Using the unnamed code with r2SCAN, we calculated the density of states near the Fermi level and distance to the site's neighbours for 16 point defects in crystals that contain silicon. The table shows what came out.

```json
[
  {"crystal": "Si5Sn", "crystal structure": "P-3m1", "defect": "B-doped, cell of 36 atoms", "DOS within 0.4 eV of the Fermi level (states/eV per atom)": 0.07, "mean distance to neighbours (Å)": 2.1977},
  {"crystal": "Fe5SiB2", "crystal structure": "I4/mcm", "defect": "Al-doped, cell of 32 atoms", "DOS within 0.4 eV of the Fermi level (states/eV per atom)": 0.54, "mean distance to neighbours (Å)": 2.3245},
  {"crystal": "NbSiC2", "crystal structure": "P3m1", "defect": "As-doped, cell of 36 atoms", "DOS within 0.4 eV of the Fermi level (states/eV per atom)": 0.35, "mean distance to neighbours (Å)": 2.4497},
  {"crystal": "MnCo2Si", "crystal structure": "Heusler", "defect": "Sb-doped, cell of 32 atoms", "DOS within 0.4 eV of the Fermi level (states/eV per atom)": 0.29, "mean distance to neighbours (Å)": 2.5135},
  {"crystal": "NiSi", "crystal structure": "P2_13", "defect": "6.25% Sn", "DOS within 0.4 eV of the Fermi level (states/eV per atom)": 0.34, "mean distance to neighbours (Å)": 2.5515},
  {"crystal": "Si5Sn3", "crystal structure": "R3m", "defect": "In-doped, cell of 32 atoms", "DOS within 0.4 eV of the Fermi level (states/eV per atom)": 0.10, "mean distance to neighbours (Å)": 2.6133},
  {"crystal": "Ti3NiSi4", "crystal structure": "Pm", "defect": "25% Ge", "DOS within 0.4 eV of the Fermi level (states/eV per atom)": 0.48, "mean distance to neighbours (Å)": 2.6222},
  {"crystal": "SiGeSn", "crystal structure": "P3m1", "defect": "Tl-doped, cell of 24 atoms", "DOS within 0.4 eV of the Fermi level (states/eV per atom)": 0.12, "mean distance to neighbours (Å)": 2.6233},
  {"crystal": "YSi2", "crystal structure": "I4_1/amd", "defect": "Sb-doped, cell of 54 atoms", "DOS within 0.4 eV of the Fermi level (states/eV per atom)": 0.39, "mean distance to neighbours (Å)": 2.6557},
  {"crystal": "Ti10Si3Ge3", "crystal structure": "P-62m", "defect": "Ni-doped, cell of 32 atoms", "DOS within 0.4 eV of the Fermi level (states/eV per atom)": 0.72, "mean distance to neighbours (Å)": 2.7091},
  {"crystal": "ZrSi2", "crystal structure": "Cmcm", "defect": "5% Ge", "DOS within 0.4 eV of the Fermi level (states/eV per atom)": 0.23, "mean distance to neighbours (Å)": 2.7415},
  {"crystal": "HfTiSi4", "crystal structure": "Amm2", "defect": "Ta-doped, cell of 54 atoms", "DOS within 0.4 eV of the Fermi level (states/eV per atom)": 0.26, "mean distance to neighbours (Å)": 2.7485},
  {"crystal": "TiSi2", "crystal structure": "Fddd", "defect": "12.5% Mg", "DOS within 0.4 eV of the Fermi level (states/eV per atom)": 0.34, "mean distance to neighbours (Å)": 2.7820},
  {"crystal": "Pt8Si5Ge3", "crystal structure": "Pm", "defect": "Sb-doped, cell of 32 atoms", "DOS within 0.4 eV of the Fermi level (states/eV per atom)": 0.27, "mean distance to neighbours (Å)": 2.7914},
  {"crystal": "Ti3WSi2Ge2", "crystal structure": "Pm", "defect": "Sb-doped, cell of 32 atoms", "DOS within 0.4 eV of the Fermi level (states/eV per atom)": 0.53, "mean distance to neighbours (Å)": 2.8995},
  {"crystal": "BaSi2", "crystal structure": "CdI2 type", "defect": "16.7% Na", "DOS within 0.4 eV of the Fermi level (states/eV per atom)": 0.27, "mean distance to neighbours (Å)": 3.2550}
]
```

The density of states near the Fermi level does not follow the distance to the site's neighbours in any obvious direction for this set. Averaged over the 3 crystals that contain tin, the density of states near the Fermi level is 0.10 states/eV per atom. For the rest it is 0.39 states/eV per atom.